For 10 crystals that contain germanium, we calculated the mean nearest-neighbour distance and formation energy with PET-OMat-S, using UPET, and the results are collected in the table below.

```
crystal      structure  mean nearest-neighbour distance (Å)  formation energy (eV/atom)
Si2GeC              Pm                               2.0606                      0.7123
Pt2Ru2Si3Ge         Pm                               2.4469                     −0.5804
Ge2TeS          P4/mmm                               2.8815                     −0.0446
GeSnSb2Te5          Cm                               2.8944                     −0.1273
SiGeSn2           Pmm2                               2.5854                      0.1196
Zr3Ag4Ge2        P-62m                               2.7233                     −0.3308
Fe7Ge4           P-6m2                               2.3950                     −0.0592
NiPtGe2         P2_1/m                               2.4241                     −0.3830
ZrGe              Pnma                               2.7168                     −0.8053
Ni6Si2Ge           P-6                               2.3467                     −0.4673
```

Sorting the crystals by mean nearest-neighbour distance brings no visible order to their formation energy. The mean nearest-neighbour distance ranges from 2.0606 Å for Si2GeC up to 2.8944 Å for GeSnSb2Te5.